**Computed band gaps for crystals that contain antimony**

Using VASP with HSE06+D3(BJ), the band gaps were computed for 7 crystals that contain antimony. The table below summarises the results. These calculations were based on structures that had earlier been relaxed with LDA. No calculation was needed for the mean atomic mass, which was derived from the formula of each crystal.

<table>
<tr><th>crystal</th><th>mean atomic mass (u)</th><th>band gap (eV)</th></tr>
<tr><td>InAlSb2 (P-4m2)</td><td>96.33</td><td>1.506</td></tr>
<tr><td>Al3Ga3Sb5P (P3m1)</td><td>77.49</td><td>0.784</td></tr>
<tr><td>Ba6Na2BiSbO12 (R-3)</td><td>63.30</td><td>3.783</td></tr>
<tr><td>Ba3NaSbO6 (R-3c)</td><td>59.34</td><td>4.814</td></tr>
<tr><td>Al4Sb2AsP (Ama2)</td><td>57.17</td><td>1.562</td></tr>
<tr><td>In4Sb2AsP (Ama2)</td><td>101.09</td><td>0.421</td></tr>
<tr><td>Ga4Sb2AsP (Ama2)</td><td>78.54</td><td>0.849</td></tr>
</table>

The table showed a tendency for the mean atomic mass to be lower in crystals where the band gap was larger. One exception was InAlSb2, whose band gap of 1.506 eV was larger than the 0.784 eV of Al3Ga3Sb5P, while its mean atomic mass, 96.33 u, was higher than that of Al3Ga3Sb5P, 77.49 u.

For the 4 crystals in the table that contain phosphorus, the band gap averaged 0.904 eV. The remaining crystals averaged 3.368 eV. Of the crystals in the table, Ba3NaSbO6 had the largest band gap, at 4.814 eV, and In4Sb2AsP the smallest, at 0.421 eV. It should be kept in mind that calculations of this kind did not establish that each crystal could be prepared, and some existed only in theory.